The table below lists elastic constant C12 and maximum zone-centre phonon frequency without LO shift for 8 crystals of space group P3m1 that contain oxygen, calculated with MACE-MPA-0 in MACE 0.3.16.

```
crystal	C12 (GPa)	max. phonon at Γ, no LO shift (cm⁻¹)
LuYO3	148.3	493.3
LaGdO3	127.8	457.7
MgZn4CuO6	114.0	522.6
Mg3MnZn2O6	104.8	548.2
MgCd2Co3O6	102.3	541.2
CaZn5O6	91.6	548.3
MgZn2GeO4	84.1	544.0
MgCdCoO3	82.3	558.7
```

A higher elastic constant C12 mostly goes together with a lower maximum zone-centre phonon frequency without LO shift in this table. LuYO3 and LaGdO3 do not follow the tendency. The elastic constant C12 is 148.3 GPa for LuYO3 and 127.8 GPa for LaGdO3, so higher for LuYO3, while the maximum zone-centre phonon frequency without LO shift of LuYO3 (493.3 cm⁻¹) is higher than that of LaGdO3 (457.7 cm⁻¹). The highest maximum zone-centre phonon frequency without LO shift in the table is that of MgCdCoO3, at 558.7 cm⁻¹, and the lowest is that of LaGdO3, at 457.7 cm⁻¹. The mean maximum zone-centre phonon frequency without LO shift is 542.9 cm⁻¹ among the 5 crystals that contain magnesium and 499.8 cm⁻¹ among the remainder.